## Work function and density of states near the Fermi level across sheets that contain niobium

Here are 6 sheets that contain niobium with their work function and density of states near the Fermi level. The values come from LDA calculations run in SIESTA. Before these calculations, the structures had been relaxed with PBE+D3(BJ).

```
crystal,form,work function (eV),DOS within 0.2 eV of the Fermi level (states/eV per atom)
NbSn2Se6,single layer,5.7,0.249
NbW2Se3S3,2 layers,5.8,0.399
NbS2,5 layers,6.3,0.868
NbW3S8,2 layers,6.0,0.320
NbMo2S6,2 layers,6.2,0.433
NbWSe3S,single layer,5.9,0.669
```

The work function runs from 5.7 eV for NbSn2Se6 up to 6.3 eV for NbS2. There is a rough trend. A larger work function usually comes with a higher density of states near the Fermi level. This does not hold for NbW3S8 and NbW2Se3S3, though: the work function of NbW3S8 is larger (6.0 eV compared with 5.8 eV), yet its density of states near the Fermi level is lower than that of NbW2Se3S3 (0.320 states/eV per atom compared with 0.399 states/eV per atom). Splitting the table: 3 crystals contain selenium, and their mean work function is 5.8 eV, against 6.2 eV for the remaining ones.